**Density of states near the Fermi level, lattice parameter c and Fermi velocity across crystals of space group Amm2 that contain boron**

The table lists density of states near the Fermi level, lattice parameter c and Fermi velocity for 8 crystals of space group Amm2 that contain boron. All values were calculated with LDA in VASP 6.6.1.

```
crystal,DOS within 0.2 eV of the Fermi level (states/eV per atom),c (Å),mean Fermi velocity (×10⁵ m/s)
HfWB2,0.171,8.73,5.0
NiCuBC,0.344,7.16,3.5
NbWB2,0.365,8.52,6.0
CuRuBC,0.439,7.43,3.6
FeNiB2,0.499,7.18,2.3
CoCuBC,0.523,7.19,2.7
FePdB2,0.558,7.69,2.7
CrWB2,0.567,8.11,4.2
```

The largest lattice parameter c belongs to HfWB2, at 8.73 Å. The smallest belongs to NiCuBC, at 7.16 Å. Sorting by Fermi velocity roughly sorts by lattice parameter c too. The crystals with a higher Fermi velocity mostly show a larger lattice parameter c. NiCuBC and CoCuBC form an exception. NiCuBC has a higher Fermi velocity (3.5 ×10⁵ m/s against 2.7 ×10⁵ m/s). Its lattice parameter c is smaller all the same (7.16 Å against 7.19 Å). Of the crystals listed, 3 contain tungsten. On average, their lattice parameter c is 8.45 Å. For the others it is 7.33 Å.